### Minimum direct gap, ionisation energy and electron affinity calculated for films with (001) faces that contain oxygen

The table gives the minimum direct gap, ionisation energy and electron affinity calculated for 11 films with (001) faces that contain oxygen. The calculations were performed with GPAW at the HSE06@PBE level. The atomic positions and cell parameters had been optimized with PBE before these calculations were performed.

```
crystal       crystal structure    film  minimum direct gap (eV)  ionisation energy (eV)  electron affinity (eV)
Ba2HfO4(001)             I4/mmm  13.6 Å                      4.2                    4.88                     0.8
Ba2SnO4(001)             I4/mmm  13.4 Å                      3.8                    4.95                     1.2
ZrO2(001)              P4_2/mnm   8.2 Å                      5.0                    6.42                     1.4
LiAlO2(001)            P4_12_12   6.3 Å                      5.5                    7.66                     2.2
CaWO4(001)               I4_1/a  11.5 Å                      5.8                    8.84                     3.0
MgZnO2(001)            I4_1/amd   4.3 Å                      4.0                    5.98                     3.2
MgO(001)                  Pm-3n   9.4 Å                      2.1                    5.58                     3.5
WPbO4(001)               I4_1/a  12.3 Å                      4.7                    8.24                     3.5
AlPO4(001)                 P2_1   9.0 Å                      5.6                    9.21                     3.6
AlGaO3(001)                C2/m  16.8 Å                      3.3                    8.40                     5.2
ZnSnO3(001)                C2/m   6.0 Å                      3.4                    8.91                     5.6
```

A larger electron affinity is generally accompanied by a higher ionisation energy, although the trend is not strict. This tendency does not hold for MgO(001) and LiAlO2(001). Although MgO(001) has the larger electron affinity of the two (3.5 eV against 2.2 eV), its ionisation energy, 5.58 eV, is lower than that of LiAlO2(001), 7.66 eV.